### Table of substitution energy and distance to the site's neighbours for point defects in crystals that contain sulfur

Calculated values of substitution energy and distance to the site's neighbours for 7 point defects in crystals that contain sulfur follow. Method: PBE+D3(BJ). Program: GPAW.

| crystal | crystal structure | defect | substitution energy (eV) | mean distance to neighbours (Å) |
|---|---|---|---|---|
| MoSnS4 | P-6m2 | P-doped, cell of 24 atoms | 1.349 | 2.464 |
| HfSnS4 | P2/m | La-doped, +1.5% biaxial strain in the (100) plane, cell of 24 atoms | 0.759 | 2.822 |
| W4SeS7 | Cm | P-doped, cell of 24 atoms | 1.770 | 2.422 |
| MoS2 | P6_3/mmc | P-doped, cell of 24 atoms | 1.738 | 2.412 |
| InS | P6_3/mmc | Sn-doped, cell of 32 atoms | 1.170 | 2.671 |
| TaMoSe2S2 | P3m1 | P-doped, cell of 24 atoms | 2.004 | 2.444 |
| Hf2Se3S | P3m1 | Bi-doped, cell of 24 atoms | 3.359 | 2.987 |

Knowing the substitution energy says little here about the distance to the site's neighbours. Crystals that contain selenium (3 in the table) average 2.378 eV in substitution energy, the remaining ones 1.254 eV. Only neutral defects are considered, and atoms are exchanged with the pure elements in computing their energies.